## Table of density and elastic constant C13 for crystals that contain tellurium

For each of 13 crystals that contain tellurium, the table gives the density and elastic constant C13 as calculated with PET-OMat-S in UPET.

| crystal | structure | density (g/cm³) | C13 (GPa) |
|---|---|---|---|
| VAuTe2 | P-3m1 | 8.823 | 53.2 |
| CdPbTeSe | R3m | 7.452 | 34.7 |
| Li12MoTeN8 | P-4m2 | 3.116 | 31.6 |
| Hg6TeSeS4 | P3m1 | 7.294 | 28.6 |
| Mg8Te3Se4S | P3m1 | 3.301 | 28.2 |
| NaZnCuTe2 | P-4m2 | 5.138 | 27.1 |
| Hg2TeSe | P3m1 | 7.441 | 22.6 |
| LuTlTe2 | R-3m | 7.690 | 21.4 |
| LiInTe2 | P-4m2 | 4.618 | 19.5 |
| RbBiTe2 | R-3m | 5.711 | 16.0 |
| CdSiTeC | R3m | 5.098 | 13.4 |
| Pb5Te4S | I4/mmm | 7.743 | 12.0 |
| HfWTe8 | P422 | 7.580 | 11.2 |

Of the crystals listed, VAuTe2 has the highest density (8.823 g/cm³) and Li12MoTeN8 the lowest (3.116 g/cm³). No clear relation between density and elastic constant C13 appears in this table. CdPbTeSe and HfWTe8 have almost the same density (7.452 g/cm³ and 7.580 g/cm³) but clearly different elastic constant C13 (34.7 GPa and 11.2 GPa). Such calculations leave open whether all of these crystals can be made. A part of them exists only on paper.